### Calculated volume per atom and Poisson's ratio, crystals of two elements

Below: volume per atom and Poisson's ratio for 11 crystals of two elements, as calculated with MACE-MPA-0 in MACE 0.3.16.

| crystal | volume per atom (Å³) | Poisson's ratio |
|---|---|---|
| Nb15Ga (Pm-3m) | 17.984 | 0.4471 |
| In4Au (Ccce) | 25.670 | 0.4226 |
| TiNb2 (CdI2 type) | 17.945 | 0.4171 |
| V7Ni (I4/mmm) | 13.036 | 0.3803 |
| Co2Au3 (R-3m) | 15.514 | 0.3786 |
| NaLi3 (Fm-3m) | 24.086 | 0.3141 |
| Fe3Ni5 (Pm) | 11.350 | 0.3138 |
| PtAs2 (C2/c) | 20.559 | 0.3007 |
| ZnTe (rock salt) | 23.896 | 0.2969 |
| GeC3 (P-4m2) | 8.743 | 0.1971 |
| Nb2Se5 (Pbam) | 29.761 | 0.1454 |

At the top of the range for Poisson's ratio stood Nb15Ga with 0.4471, and at the bottom stood Nb2Se5 with 0.1454. Comparing the volume per atom with the Poisson's ratio gave no clear pattern for this set.